Computed lattice parameter c, Fermi velocity and density for crystals with the hcp structure

We calculated the lattice parameter c, Fermi velocity and density of 8 crystals with the hcp structure with WC, using GPAW 26.7.0, and the results are given below.

```
crystal,c (Å),mean Fermi velocity (×10⁵ m/s),density (g/cm³)
Hf,5.01,3.509,13.6
Lu,5.35,3.053,10.6
Ta,5.09,4.947,16.5
Al,4.70,15.132,2.7
Ag,4.71,12.989,10.7
V,4.64,3.214,6.3
Nb,5.18,4.870,8.5
Re,4.45,5.479,21.1
```

In this set, the Fermi velocity did not follow the density in any recognisable pattern. The density ranged from 2.7 g/cm³ for Al to 21.1 g/cm³ for Re.